Crystals of space group Cmcm: density of states near the Fermi level and mean nearest-neighbour distance

The table below lists density of states near the Fermi level and mean nearest-neighbour distance for 8 crystals of space group Cmcm, calculated with rVV10 in VASP.

```
crystal  DOS within 0.2 eV of the Fermi level (states/eV per atom)  mean nearest-neighbour distance (Å)
Ge2Te                                                         0.16                                 2.59
Sn2Te                                                         0.18                                 2.88
Si2Te                                                         0.18                                 2.45
MoS3                                                          0.41                                 2.25
NbSi2                                                         0.44                                 2.54
CoPbH3                                                        0.47                                 1.50
MoSe3                                                         0.58                                 2.43
TiAl2                                                         0.74                                 2.74
```

Knowing density of states near the Fermi level gives no clear indication of mean nearest-neighbour distance for these crystals. Mean nearest-neighbour distance is largest for Sn2Te (2.88 Å) and smallest for CoPbH3 (1.50 Å).